### Sheets that contain selenium: electron affinity, ionisation energy and minimum direct gap

We calculated the electron affinity, ionisation energy and minimum direct gap of 15 sheets that contain selenium with HSE06@PBE, using GPAW 26.7.0, and list them in the table. Before these calculations, the structures were relaxed with PBE+D3(BJ), which is not the method used for the values themselves.

<table>
<tr><th>crystal</th><th>form</th><th>electron affinity (eV)</th><th>ionisation energy (eV)</th><th>minimum direct gap (eV)</th></tr>
<tr><td>SnSe2</td><td>4 layers</td><td>5.154</td><td>6.292</td><td>1.462</td></tr>
<tr><td>HfSnSe4</td><td>single layer</td><td>4.895</td><td>6.218</td><td>1.757</td></tr>
<tr><td>Zr3HfSe8</td><td>3 layers</td><td>4.854</td><td>5.908</td><td>1.054</td></tr>
<tr><td>ZrHfSe3S</td><td>2 layers</td><td>4.827</td><td>6.073</td><td>1.306</td></tr>
<tr><td>Hf2Se3S</td><td>2 layers</td><td>4.733</td><td>6.057</td><td>1.385</td></tr>
<tr><td>InBi2SbTe3Se3</td><td>2 layers</td><td>4.638</td><td>5.378</td><td>0.953</td></tr>
<tr><td>Bi2TeSe2</td><td>turned 180°, Se over Se</td><td>4.509</td><td>5.975</td><td>1.625</td></tr>
<tr><td>PtSe2</td><td>parallel, Se over Pt</td><td>4.363</td><td>5.392</td><td>1.696</td></tr>
<tr><td>BiSb3Te4Se2</td><td>2 layers</td><td>4.241</td><td>4.881</td><td>0.697</td></tr>
<tr><td>As4Se3S3</td><td>single layer</td><td>4.176</td><td>5.622</td><td>1.510</td></tr>
<tr><td>GaIn2Se2S</td><td>single layer</td><td>4.163</td><td>6.487</td><td>2.378</td></tr>
<tr><td>ReSeS</td><td>single layer</td><td>3.705</td><td>5.612</td><td>1.938</td></tr>
<tr><td>GaSe</td><td>turned 180°, Se over Ga</td><td>3.624</td><td>5.884</td><td>2.312</td></tr>
<tr><td>Ga4TeSe2S</td><td>2 layers</td><td>3.581</td><td>5.635</td><td>2.091</td></tr>
<tr><td>ZnSe</td><td>2 layers</td><td>3.419</td><td>6.389</td><td>2.970</td></tr>
</table>

The electron affinity and the minimum direct gap largely run against each other: a larger electron affinity usually comes with a smaller minimum direct gap. HfSnSe4 and BiSb3Te4Se2 provide a counterexample. The electron affinity of HfSnSe4 is larger (4.895 eV against 4.241 eV), but the minimum direct gap of HfSnSe4 is larger (1.757 eV against 0.697 eV).